# Gap between filled and empty levels and outward shift of the neighbours of point defects in crystals that contain silicon

So what we're looking at is gap between filled and empty levels and outward shift of the neighbours for 8 point defects in crystals that contain silicon, all calculated with PBE in the unnamed plane-wave code.

```
crystal        crystal structure                                             defect  gap between filled and empty levels (eV)  mean outward shift of neighbours (Å)
Si3Ge3N8                      Cc  Si-on-Ge antisite (site 1 of 3), cell of 28 atoms                                     3.185                                 -0.09
ZrHf2Si4SnO16               Immm  Hf-on-Si antisite (site 2 of 2), cell of 24 atoms                                     2.568                                  0.20
SiGe4SnN8                     P1  Si-on-Ge antisite (site 3 of 4), cell of 28 atoms                                     1.392                                 -0.10
TiSi2C3                    I-4m2                 C-on-Si antisite, cell of 54 atoms                                     0.792                                 -0.24
Si14GeSn                   P-4m2         Si vacancy (site 1 of 4), cell of 63 atoms                                     0.000                                 -0.36
SiGe6                       C2/m         Ge vacancy (site 1 of 6), cell of 41 atoms                                     0.000                                 -0.35
Si10GeC                       Cm        Si vacancy (site 9 of 10), cell of 35 atoms                                     0.000                                 -0.28
Si9Ge5                       R3m         Si vacancy (site 5 of 9), cell of 41 atoms                                     0.000                                 -0.32
```

A crystal with a larger outward shift of the neighbours here usually also has a larger gap between filled and empty levels, though it isn't a strict rule. If you compare the Hf-on-Si antisite in ZrHf2Si4SnO16 with the Si-on-Ge antisite in Si3Ge3N8, it goes against the trend. The Hf-on-Si antisite in ZrHf2Si4SnO16 has the larger outward shift of the neighbours (0.20 Å against -0.09 Å), and still its gap between filled and empty levels (2.568 eV) is smaller than that of the Si-on-Ge antisite in Si3Ge3N8 (3.185 eV).